Below are calculated values for 9 point defects in crystals that contain germanium. The table gives the change in volume per atom and distance to the site's neighbours, computed with PBEsol in VASP 6.6.1.

```
crystal     crystal structure                                            defect  change in volume (%)  mean distance to neighbours (Å)
GeSb2Te4                 R-3m                        Al-doped, cell of 28 atoms                −0.142                             2.85
SiGe15                   P3m1                                          6.67% Bi                 5.550                             2.76
NiPt3SiGe3                 Pm                                          16.7% Pd                −0.259                             2.70
SiGe2                    P3m1  25% As, +4.5% biaxial strain in the (0001) plane                −2.536                             2.47
Si5Ge                   I-4m2                        Al-doped, cell of 30 atoms                 0.894                             2.43
GeSn3O8                  P2/m                        In-doped, cell of 24 atoms                 1.575                             2.13
Si5Ge3                    R3m                         B-doped, cell of 32 atoms                −2.854                             2.10
ZrGe3O8                  Immm                        Hf-doped, cell of 24 atoms                 3.481                             2.05
SiGePbC                   R3m                                             25% N                 1.033                             1.78
```

At the top of the range in change in volume per atom is SiGe15 with 6.67% Bi, with 5.550 %. At the bottom is B-doped Si5Ge3, with −2.854 %. In this table, the distance to the site's neighbours and the change in volume per atom show no clear relation. The distance to the site's neighbours of In-doped GeSn3O8 is 2.13 Å, close to the 2.10 Å of B-doped Si5Ge3. The change in volume per atom, however, is 1.575 % for In-doped GeSn3O8 and −2.854 % for B-doped Si5Ge3.